Calculated maximum atomic spin moment and degree of spin polarisation near the Fermi level for crystals that contain ruthenium

Here we turn to 9 crystals that contain ruthenium. Their maximum atomic spin moment and degree of spin polarisation near the Fermi level, as calculated with r2SCAN in the unnamed code, are listed in the table that follows. Unlike the other columns, the mean atomic mass is not calculated but simply read off from the formula. Whether all of these crystals can be made is not something calculations of this kind reveal, and some exist only on paper.

```
crystal      structure  mean atomic mass (u)  max. spin moment of an atom (μB)  degree of spin polarisation (%)
Ba2NbRuO6       P4/mmm                    56                             0.712                             77.6
Ni7Ru            Fm-3m                    64                             1.470                             66.0
HoRu2Ge2        I4/mmm                   102                             3.635                             62.5
CoRu2Sn        Heusler                    95                             2.421                             59.3
Ta2CoRu         P4/mmm                   130                             1.753                             34.9
Ti4Al3Ru         Im-3m                    47                             0.549                             33.4
Sr2RuPbO6       P4/mmm                    58                             1.544                             33.4
Sc2Fe3Ru3C2      P-4m2                    58                             2.277                             29.8
CoNi2PtRu4      P4/mmm                    97                             1.938                              7.0
```

The table suggests that the mean atomic mass generally follows the maximum atomic spin moment: crystals whose maximum atomic spin moment is larger mostly have a mean atomic mass that is higher too. Looking closely, CoRu2Sn and Ta2CoRu do not fit the pattern. The maximum atomic spin moment is 2.421 μB for CoRu2Sn and 1.753 μB for Ta2CoRu, while the mean atomic mass is 95 u for CoRu2Sn and 130 u for Ta2CoRu, so the mean atomic mass of CoRu2Sn is lower. In the table, HoRu2Ge2 has the largest maximum atomic spin moment and Ti4Al3Ru the smallest, with values of 3.635 μB and 0.549 μB respectively.